Below are the maximum atomic spin moments of 14 crystals that contain nickel. They were calculated, not measured. The method was LDA, and the program was SIESTA. The geometries come from a prior relaxation with PBEsol. The mean atomic mass depends only on the formula. It is not an output of the calculations.

| crystal | structure | max. spin moment of an atom (μB) | mean atomic mass (u) |
|---|---|---|---|
| FeNiB2 | Imma | 0.8 | 34.0 |
| FeNiB | Ima2 | 1.8 | 41.8 |
| Fe4CoNi | Pm | 2.5 | 56.8 |
| Fe3Co4Ni5 | Pmm2 | 2.7 | 58.1 |
| CoNiCu2 | Imm2 | 1.4 | 61.2 |
| Mn2FeNi12Pt | Pmmm | 3.0 | 66.6 |
| Mn2Ni9Pt | Cmmm | 2.9 | 69.4 |
| Al8CoNiPt2Ru4 | I4/mmm | 0.3 | 70.5 |
| MnFe2Ni4Pt | Pmm2 | 2.8 | 74.6 |
| Ni2Pd | CdI2 type | 0.7 | 74.6 |
| TlFeNiS2 | I-4m2 | 1.6 | 76.6 |
| Tl2Fe2Ni2TeS3 | C2 | 1.6 | 86.2 |
| Fe2NiPt | Pmm2 | 2.8 | 91.4 |
| MnNiSb6 | C2/m | 1.2 | 105.5 |

The mean atomic masses and the maximum atomic spin moments of these crystals appear unrelated. Mn2Ni9Pt and Al8CoNiPt2Ru4 are close in mean atomic mass, with 69.4 u and 70.5 u. They are far apart in maximum atomic spin moment, with 2.9 μB and 0.3 μB. Mn2FeNi12Pt has the largest maximum atomic spin moment of the table, 3.0 μB. Al8CoNiPt2Ru4 has the smallest, 0.3 μB.